Crystals of space group Cmmm that contain oxygen: band gaps

For 17 crystals of space group Cmmm that contain oxygen, the table gives the band gaps. These are calculated values, obtained with revPBE in GPAW. The crystal structures were relaxed beforehand with PBE, a different method from the one used for the values here. The mean atomic mass in the table is taken from the formula, not from the calculations.

```
crystal     band gap (eV)  mean atomic mass (u)
MnGeO4                0.4                  31.9
BaSrZr2O6             3.2                  50.3
Ba3HfTi2O9            2.1                  55.3
BaSrHf2O6             3.6                  67.8
SiCO4                 1.5                  17.3
Ta2O5                 2.0                  63.1
MnWO4                 0.0                  50.5
ZrGeO4                1.3                  38.0
Ba3HfSn2O9            1.9                  64.8
ZrTiO4                2.1                  33.8
SiGeO4                2.5                  27.5
BaCaZr2O6             3.2                  45.6
MnCrO4                0.0                  28.5
W2MoO9                0.3                  50.6
TiGeO4                1.3                  30.7
HfTaO4                0.0                  70.6
SnSiO4                1.6                  35.1
```

A mean band gap of 0.1 eV is found for the 3 crystals that contain manganese, against 1.9 eV for the remaining ones. If you sort the entries by band gap, the mean atomic mass does not follow any clear pattern.